# Films with (110) faces that contain chlorine and their calculated ionisation energy, electron affinity and band gap

Each row is one of 7 films with (110) faces that contain chlorine, and the columns give the ionisation energy, electron affinity and band gap. The numbers are calculated, using PBEsol as implemented in the unnamed plane-wave code.

```
crystal        crystal structure    film  ionisation energy (eV)  electron affinity (eV)  band gap (eV)
CsCl(110)              CsCl type  14.4 Å                     5.5                     1.0            4.5
BaSrBiCl(110)             P4/mmm   9.9 Å                     3.2                     2.8            0.3
LiCl(110)              rock salt  14.3 Å                     6.7                     1.5            5.2
AgCl(110)              rock salt  21.2 Å                     5.5                     4.7            0.8
CuCl(110)            zinc blende   9.4 Å                     5.2                     4.1            1.1
SrCl2(110)              fluorite  22.0 Å                     6.2                     1.5            4.7
ThCl4(110)              I4_1/amd  17.9 Å                     8.2                     4.5            3.7
```

If you sort by band gap, the ionisation energy tends to climb along with it. It is a tendency, not a strict rule. One pair that breaks the pattern is SrCl2(110) and ThCl4(110). The band gap of SrCl2(110) is 4.7 eV and that of ThCl4(110) is 3.7 eV, yet the ionisation energy of SrCl2(110), 6.2 eV, is lower than the 8.2 eV of ThCl4(110). The ionisation energy spans from 3.2 eV for BaSrBiCl(110) up to 8.2 eV for ThCl4(110).